The table below lists the change in volume per atom, substitution energy and distance to the site's neighbours of 12 point defects in crystals that contain zirconium, all calculated with PET-OMat-S in UPET 0.3.1.

| crystal | crystal structure | defect | change in volume (%) | substitution energy (eV) | mean distance to neighbours (Å) |
|---|---|---|---|---|---|
| ZrHfGe2O8 | I-4 | Nb-doped, cell of 24 atoms | 1.81 | -1.843 | 1.9186 |
| Zr4H7O | P-43m | Nb-doped, cell of 24 atoms | -1.64 | 1.462 | 2.0488 |
| ZrTi2N3 | P-3m1 | Mo-doped, cell of 24 atoms | 0.27 | 2.843 | 2.1977 |
| Zr2HfN3 | I4/mmm | Ta-doped, cell of 30 atoms | -0.62 | 1.795 | 2.2686 |
| ZrHfCN | R3m | B-doped, cell of 32 atoms | 1.09 | 2.271 | 2.3278 |
| ZrTi2PdSi4 | Pm | Co-doped, cell of 32 atoms | -1.68 | 0.170 | 2.4642 |
| Zr3VN4 | Pm-3m | Pb-doped, cell of 32 atoms | 3.55 | 3.990 | 2.5475 |
| Zr4Co7Si6 | Im-3m | Cu-doped, cell of 34 atoms | 1.11 | 1.031 | 2.6152 |
| ZrHfWMo3 | R3m | Re-doped, cell of 24 atoms | -0.21 | -0.528 | 2.6831 |
| ZrAl2 | P6_3/mmc | In-doped, cell of 36 atoms | 0.99 | 0.944 | 2.7370 |
| ZrHfAs3Se | Cmm2 | P-doped, +3% biaxial strain in the (110) plane, cell of 24 atoms | -0.35 | -0.056 | 2.8239 |
| ZrHf | WC type | Na-doped, cell of 36 atoms | 0.25 | 1.728 | 3.2333 |

We looked for a trend between the substitution energy and the distance to the site's neighbours here and found none worth stating. The largest distance to the site's neighbours belongs to Na-doped ZrHf (3.2333 Å), the smallest distance to the site's neighbours to Nb-doped ZrHfGe2O8 (1.9186 Å). We treat the defects as neutral, and the defect energies assume that atoms are exchanged with the pure elements.